Below are calculated formation energy and elastic constant C12 for 15 crystals that contain antimony. The values come from PET-MAD-S 1.6 calculations run in UPET.

```
crystal         structure  formation energy (eV/atom)  C12 (GPa)
LiTa2SbN4           I-4m2                      -0.505        154
Ga4Sb2PN              R3m                      -0.050         89
Sb3Se2S             P-3m1                       0.062         75
NaSbF4               R-3m                      -2.570         50
Al2BSbP2             P3m1                      -0.356         47
Y4GaSb               R-3m                      -0.595         46
CaZn2SbP             P3m1                      -0.665         34
AlGa3In4Sb4As4        R3m                      -0.321         34
Ga3In2SbAs4           R3m                      -0.323         34
AlGa2Sb2P            P3m1                      -0.259         33
AlGaIn2Sb4           P3m1                      -0.214         31
Al2Ga2InSb5           R3m                      -0.234         30
Na2CuSbI6            P4/m                      -0.773         22
Pb2SbCl              P3m1                      -0.486         19
Tl3SbS4             I-43m                      -0.416         12
```

In this set, knowing the elastic constant C12 gives no useful indication of the formation energy. Of all entries, the elastic constant C12 is highest for LiTa2SbN4, at 154 GPa, and lowest for Tl3SbS4, at 12 GPa.